For 10 point defects in crystals that contain manganese, outward shift of the neighbours and defect formation energy were calculated with MACE-MPA-0 using MACE. The results are listed below.

| crystal | crystal structure | defect | mean outward shift of neighbours (Å) | defect formation energy (eV) |
|---|---|---|---|---|
| MnB2 | P6/mmm | B vacancy, cell of 23 atoms | -0.1 | 0.144 |
| MnHg | CsCl type | Hg vacancy, cell of 31 atoms | -0.1 | 1.525 |
| CsMn2P2 | I4/mmm | Cs vacancy, cell of 24 atoms | -0.1 | 0.991 |
| MnPt8 | I4/mmm | Mn-on-Pt antisite (next to 1 Mn and 11 Pt), cell of 27 atoms | 0.0 | 0.641 |
| MnAl2Ni | P4/mmm | Mn-on-Ni antisite, cell of 32 atoms | 0.0 | 0.896 |
| MnS | R-3m | Mn vacancy, cell of 27 atoms | 0.1 | -0.277 |
| MnCoSb6 | C2/m | Sb vacancy (site 1 of 4), cell of 31 atoms | 0.1 | 2.087 |
| MnPtSb | half-Heusler | Sb-on-Pt antisite, cell of 24 atoms | 0.2 | 3.744 |
| HfMnBe24 | C2/m | Hf-on-Be antisite (site 6 of 10), cell of 26 atoms | 0.3 | 0.765 |
| KMnBi | P4/nmm | Bi-on-Mn antisite, cell of 24 atoms | 0.3 | -0.205 |

Across these crystals, outward shift of the neighbours and defect formation energy vary without a clear connection. Values of defect formation energy range from -0.277 eV for the Mn vacancy in MnS to 3.744 eV for the Sb-on-Pt antisite in MnPtSb. All defects are neutral, and the energies refer to exchange of atoms with the pure elements.